Results for crystals of space group I-4 that contain oxygen: band gaps

I calculated the band gaps of 16 crystals of space group I-4 that contain oxygen with LAK, using VASP, and the values are collected below. Before these calculations, the structures were relaxed with PBEsol. Unlike the other columns, the mean atomic mass follows directly from the formula.

```
crystal     mean atomic mass (u)  band gap (eV)
LiMnPO4                    22.41            3.2
Zr2SiGeO8                  34.26            4.9
ZrSiGeSnO8                 36.55            3.8
ZrHfSi2O8                  37.82            5.0
SiGeSn2O8                  38.84            2.7
LaYScAlO6                  39.57            4.2
HfSi2SnO8                  40.11            4.1
ZrHfGe2O8                  45.25            5.0
BaSrMo2O8                  45.40            4.3
BaSrZrTiO6                 46.00            3.2
Hf2SiGeO8                  48.81            5.5
ZrHf2TiO8                  52.01            4.0
Ba2WMoO8                   56.87            4.6
SrHfTiPbO6                 61.72            3.2
BaSrHfSnO6                 61.81            5.2
AgAuRe2O8                  67.10            1.4
```

There is no clear pattern connecting the band gap with the mean atomic mass in these data. ZrHfGe2O8 and BaSrZrTiO6 have nearly the same mean atomic mass (45.25 u and 46.00 u) but clearly different band gaps (5.0 eV and 3.2 eV). At the top of the range in band gap is Hf2SiGeO8 with 5.5 eV, at the bottom AgAuRe2O8 with 1.4 eV. The 7 crystals that contain hafnium have a mean band gap of 4.6 eV, the others one of 3.6 eV.